Crystals that contain cobalt: net spin moment per atom, degree of spin polarisation near the Fermi level and density of states near the Fermi level

For each of 15 crystals that contain cobalt, the table gives net spin moment per atom, degree of spin polarisation near the Fermi level and density of states near the Fermi level. The values come from calculations with r2SCAN+rVV10, carried out in the unnamed code. The crystal structures were relaxed beforehand with PBE.

| crystal | structure | net moment per atom (μB) | degree of spin polarisation (%) | DOS within 0.2 eV of the Fermi level (states/eV per atom) |
|---|---|---|---|---|
| Fe4Co3Pt | P4/mmm | 2.311 | 59 | 0.693 |
| Fe2CoNi | Cm | 2.037 | 61 | 0.682 |
| Fe3CoNiPd | Amm2 | 1.930 | 68 | 0.857 |
| MnCo2Ni | Pmm2 | 1.925 | 64 | 0.806 |
| CoRh | WC type | 1.341 | 51 | 0.786 |
| Co2PdPt | Pmmm | 1.220 | 62 | 0.806 |
| Co2Cu | I4/mmm | 1.195 | 62 | 0.752 |
| LuMnCoSi2 | I-4m2 | 0.668 | 53 | 0.512 |
| Co3Ge2 | P-6m2 | 0.612 | 55 | 0.871 |
| Co3Mo | P6_3/mmc | 0.463 | 26 | 0.671 |
| Co3PtSi2Ge2 | Amm2 | 0.265 | 51 | 0.323 |
| InCoAgSb | Pmn2_1 | 0.257 | 3 | 0.357 |
| Co2CuGe2 | Pmma | 0.178 | 1 | 0.414 |
| Co3RuSi4 | R3 | 0.161 | 50 | 0.406 |
| Al2CoRh | P4/mmm | 0.094 | 48 | 0.269 |

A larger net spin moment per atom mostly goes with a higher degree of spin polarisation near the Fermi level in this set. The tendency does not hold in every case. Compare Fe4Co3Pt and MnCo2Ni: the former has the larger net spin moment per atom (2.311 μB against 1.925 μB), but its degree of spin polarisation near the Fermi level is lower (59 % against 64 %). The net spin moment per atom is largest for Fe4Co3Pt (2.311 μB) and smallest for Al2CoRh (0.094 μB).